# Density, elastic constant C33 and volume per atom in crystals of space group P-3m1

This table covers 11 crystals of space group P-3m1. Its columns give the density, elastic constant C33 and volume per atom. The numbers come from PET-MAD-S 1.6 calculations run in UPET.

| crystal | density (g/cm³) | C33 (GPa) | volume per atom (Å³) |
|---|---|---|---|
| NaLiV2O4 | 4.633 | 301.84 | 8.773 |
| TiV2C3 | 5.504 | 414.24 | 9.341 |
| TiNb2C3 | 6.831 | 407.97 | 10.928 |
| ZrMoN2 | 7.931 | 531.30 | 11.263 |
| Ti3Al2Mo3C4 | 5.944 | 283.81 | 12.420 |
| Ba3HfSn2O9 | 7.546 | 289.15 | 14.258 |
| InAu3Ge4 | 9.959 | 94.08 | 20.763 |
| Cs2NaF3 | 4.439 | 47.38 | 21.558 |
| Ge2PbS3 | 5.588 | 95.29 | 22.220 |
| Pb3Se2S | 7.851 | 68.25 | 28.608 |
| SrMg2Bi2 | 5.677 | 61.08 | 32.421 |

Which crystal has the highest elastic constant C33? The answer is ZrMoN2, with 531.30 GPa. The lowest elastic constant C33 is found for Cs2NaF3, with 47.38 GPa. A pattern appears when we sort by elastic constant C33. As the elastic constant C33 becomes higher, the volume per atom mostly becomes smaller. Some crystals may break the pattern.

The trend has exceptions, and ZrMoN2 and NaLiV2O4 are one example. ZrMoN2 has a higher elastic constant C33 than NaLiV2O4 (531.30 GPa versus 301.84 GPa). Still, the volume per atom of ZrMoN2 is larger (11.263 Å³ versus 8.773 Å³). Here is one more case that does not follow the tendency. It concerns Pb3Se2S and Cs2NaF3. Pb3Se2S has a higher elastic constant C33 than Cs2NaF3 (68.25 GPa and 47.38 GPa). But Pb3Se2S has a larger volume per atom (28.608 Å³ and 21.558 Å³). Let us compare averages. The 3 crystals that contain carbon have a mean elastic constant C33 of 368.67 GPa. The rest have a mean elastic constant C33 of 186.05 GPa.